### Table of minimum direct gap and density, crystals of space group P3m1 that contain carbon

The table holds calculated minimum direct gap and density of 9 crystals of space group P3m1 that contain carbon. Method: r2SCAN+rVV10. Program: unnamed code.

```
crystal,minimum direct gap (eV),density (g/cm³)
SiPbC2,0.9,7.71
SnC,1.1,6.80
Si3PbC4,1.3,5.85
HfSi5C6,1.6,4.85
ScInCS,1.3,4.13
Si5GeC6,3.5,3.74
TiSi5C6,1.7,3.35
SiC2,3.2,3.25
Si3CO8,5.7,2.07
```

A larger minimum direct gap mostly goes with a lower density. Compare HfSi5C6 and ScInCS. For HfSi5C6, the minimum direct gap is 1.6 eV, for ScInCS it is 1.3 eV. So the minimum direct gap of HfSi5C6 is larger. But the density of HfSi5C6, 4.85 g/cm³, is higher than that of ScInCS, 4.13 g/cm³. The density is highest for SiPbC2 (7.71 g/cm³) and lowest for Si3CO8 (2.07 g/cm³).